In this section we turn to 8 crystals that contain titanium, whose volume per atom and density were calculated with PBE using VASP 6.6.1 and are set out in the table below. The mean atomic mass in the table is not a result of the calculations but follows directly from the chemical formula.

```
crystal   structure  volume per atom (Å³)  mean atomic mass (u)  density (g/cm³)
TiIn2      fluorite                  24.7                 92.50             6.22
TiC            I4mm                  10.2                 29.94             4.89
Ti3Ge2        Pn-3m                  21.3                 57.77             4.51
TiAl3          I4mm                  15.9                 32.20             3.35
NaTi           R-3m                  21.4                 35.43             2.74
TiCuF4        P-42m                  17.7                 31.23             2.94
TiC3     Cu3Au type                   8.2                 20.98             4.26
Ti2BeO3      P6/mmm                  11.2                 25.46             3.78
```

No clear connection between the density and the mean atomic mass can be made out in this table. Of the crystals listed, TiIn2 has the highest density, 6.22 g/cm³, and NaTi the lowest, at 2.74 g/cm³.

Measured volumes are usually a little smaller than those from PBE, so densities from PBE tend to be slightly too low.